The values in this table come from CHGNet 0.3.0 calculations in the chgnet package and cover the mean nearest-neighbour distance and density of 10 crystals of space group R-3m.

| crystal | mean nearest-neighbour distance (Å) | density (g/cm³) |
|---|---|---|
| AuPt | 2.863 | 19.3 |
| PtRh | 2.765 | 16.5 |
| Hf2Ti3N5 | 2.171 | 9.1 |
| Ga3In2N5 | 2.206 | 7.7 |
| Ni3Cu2SbO8 | 1.971 | 6.0 |
| MgZnTe2 | 2.935 | 5.6 |
| GaSb | 2.597 | 5.3 |
| Y2C | 2.479 | 4.4 |
| TiBe3 | 2.275 | 3.0 |
| K4HgP2 | 2.951 | 2.8 |

AuPt has the highest density in the table, at 19.3 g/cm³, and K4HgP2 the lowest, at 2.8 g/cm³. In this table, the density and the mean nearest-neighbour distance show no clear relation.